For 10 crystals that contain oxygen, the table shows band gaps. These are results of HSE06+D3(BJ) calculations run in VASP 6.6.1. Crystal structures were relaxed with PBEsol before these calculations. The column of mean atomic mass needs no calculation, only the formula.

\begin{tabular}{lrr}
\hline
crystal & band gap (eV) & mean atomic mass (u) \\
\hline
Hg2O (Pn-3m) & 0.0 & 139 \\
Ca4Bi2O (I4/mmm) & 1.4 & 85 \\
GaInCu2O4 (P2/m) & 2.0 & 47 \\
Ca2SO (P4/mmm) & 3.5 & 32 \\
Ga2O3 (R-3c) & 4.6 & 37 \\
LaGaO3 (cubic perovskite) & 4.8 & 51 \\
SiGeO4 (I4\_1md) & 5.1 & 27 \\
GeO2 (P6\_222) & 5.2 & 35 \\
SiO2 (P6\_222) & 7.4 & 20 \\
KBe2BO3F2 (R-3c) & 8.1 & 17 \\
\hline
\end{tabular}

- A larger band gap tends to go with a lower mean atomic mass, though not in every case.
- Not every pair follows the tendency. LaGaO3 has a larger band gap than Ca2SO (4.8 eV and 3.5 eV), but its mean atomic mass is higher (51 u and 32 u).
- KBe2BO3F2 has the largest band gap in the table, at 8.1 eV, and Hg2O the smallest, at 0.0 eV.